Calculation record: electron–phonon coupling constant and density of crystals that contain titanium

The table lists the calculated electron–phonon coupling constant and density of 17 crystals that contain titanium. All values were obtained with PBEsol in the unnamed plane-wave code.

| crystal | structure | electron–phonon coupling λ | density (g/cm³) |
|---|---|---|---|
| TiTaNbAl5 | P4/mmm | 0.19 | 5.9 |
| TiNbSi2Ge2 | F222 | 0.21 | 6.4 |
| TiMoSi4 | C2/m | 0.28 | 5.2 |
| Ti3Ru2W | P4/mmm | 0.33 | 10.0 |
| ScTiSi | P4/nmm | 0.34 | 3.8 |
| TiAlCuAg | P4mm | 0.35 | 6.9 |
| HfTiC | R3m | 0.35 | 9.2 |
| Ti6O | P-31m | 0.36 | 4.9 |
| Ti2CN | P4/nmm | 0.39 | 5.3 |
| TiAl2W3C2 | P3m1 | 0.39 | 10.7 |
| TiS | NiAs type | 0.42 | 4.7 |
| Ti3Al | Pmmn | 0.48 | 4.4 |
| TiTaC2 | R-3m | 0.49 | 10.1 |
| TiTaSi4 | Amm2 | 0.52 | 6.6 |
| Ti2VWSi4 | Pmm2 | 0.59 | 6.5 |
| TiAlNi2 | Heusler | 0.65 | 6.5 |
| TiMo | P2_1/m | 0.67 | 7.7 |

Ordering the crystals by density gives no recognisable order in the electron–phonon coupling constant. TiAl2W3C2 shows the highest density in the table, 10.7 g/cm³. The lowest density, 3.8 g/cm³, belongs to ScTiSi.